A table of phonon-limited resistivity at 300 K, lattice parameter c and volume per atom for crystals of the NiAs type

The table lists the phonon-limited resistivity at 300 K, lattice parameter c and volume per atom of 15 crystals of the NiAs type, which I calculated with PBEsol in the unnamed plane-wave code.

| crystal | resistivity from phonons at 300 K (μΩ cm) | c (Å) | volume per atom (Å³) |
|---|---|---|---|
| NbN | 15 | 5.5088 | 10.4 |
| HfN | 14 | 5.3910 | 11.4 |
| TiS | 35 | 6.4071 | 14.3 |
| NiSe | 26 | 5.0983 | 14.7 |
| NbS | 34 | 6.5957 | 15.1 |
| TaP | 28 | 6.6958 | 15.4 |
| NiSn | 6 | 5.0146 | 16.8 |
| TiAs | 39 | 6.0812 | 17.1 |
| PdSe | 37 | 5.6420 | 17.8 |
| IrSn | 10 | 5.5968 | 19.2 |
| RhTe | 22 | 5.6037 | 19.5 |
| PdSn | 11 | 5.4925 | 19.7 |
| PtSn | 8 | 5.4345 | 20.0 |
| PdSb | 14 | 5.5702 | 20.2 |
| ZrTe | 30 | 7.8590 | 23.2 |

In general, where the lattice parameter c is larger, the phonon-limited resistivity at 300 K tends to be higher too. This does not hold for IrSn and NiSe. With 5.5968 Å against 5.0983 Å, IrSn has the larger lattice parameter c, yet its phonon-limited resistivity at 300 K is lower: 10 μΩ cm against 26 μΩ cm. Of all entries, TiAs shows the highest phonon-limited resistivity at 300 K, at 39 μΩ cm, while the lowest phonon-limited resistivity at 300 K belongs to NiSn, at 6 μΩ cm.